## A table of outward shift of the neighbours and maximum shift of a host atom for point defects in crystals that contain indium

Below you will find 8 point defects in crystals that contain indium. Their outward shift of the neighbours and maximum shift of a host atom were calculated with PBE, and VASP 6.6.1 was the program used.

```
crystal      crystal structure                                               defect  mean outward shift of neighbours (Å)  max. shift of a host atom (Å)
AlInSbAs                  Pmm2                  As-on-In antisite, cell of 32 atoms                                -0.022                           0.09
InMo6As                   Pm-3                         In vacancy, cell of 31 atoms                                -0.119                           0.12
AlGa3InSb5                Imm2    Al-on-Sb antisite (site 5 of 5), cell of 30 atoms                                -0.138                           0.16
AlGa3In2P6                  Cm           In vacancy (site 1 of 2), cell of 23 atoms                                -0.091                           0.17
Sc2GaInN4                 Cmmm                         Ga vacancy, cell of 31 atoms                                 0.178                           0.22
Al2Ga3InP6                  Cm            P vacancy (site 6 of 6), cell of 23 atoms                                -0.070                           0.23
Ga2InN3                 P6_3mc  N vacancy (next to 3 Ga and 1 In), cell of 35 atoms                                -0.029                           0.29
GaIn3Sb2As2              P-4m2                         Sb vacancy, cell of 31 atoms                                -0.137                           0.54
```

Next, look at maximum shift of a host atom against outward shift of the neighbours. Here the values do not follow any clear pattern. Among these crystals, the Ga vacancy in Sc2GaInN4 has the largest outward shift of the neighbours (0.178 Å). The smallest value, -0.138 Å, is found for the Al-on-Sb antisite in AlGa3InSb5.